The following table holds calculated minimum direct gaps for 7 crystals of space group P-4m2. The calculations used PW91 and were run in FLEUR MaX-R8.1. The geometries come from an earlier relaxation with PBEsol. The mean atomic mass requires no calculation of the crystal. It follows from the formula alone.

| crystal | minimum direct gap (eV) | mean atomic mass (u) |
|---|---|---|
| Mg2SeS | 2.845 | 40 |
| Al2AsP | 1.464 | 40 |
| HfTiO4 | 2.440 | 48 |
| ZrHfO4 | 4.386 | 56 |
| ZrHfS4 | 0.869 | 66 |
| Ga3AlAs4 | 0.671 | 67 |
| ZrHfSe4 | 0.341 | 98 |

No crystal here exceeds ZrHfO4 in minimum direct gap, and none falls below ZrHfSe4. A larger minimum direct gap is, for the most part, accompanied by a lower mean atomic mass. ZrHfO4 and Al2AsP go against this tendency: ZrHfO4 has the larger minimum direct gap of the two (4.386 eV against 1.464 eV), yet its mean atomic mass, 56 u, is higher than that of Al2AsP, 40 u. One element changing down its group gives the series ZrHfO4 4.386 eV, ZrHfS4 0.869 eV, ZrHfSe4 0.341 eV, and in it the minimum direct gap falls without interruption.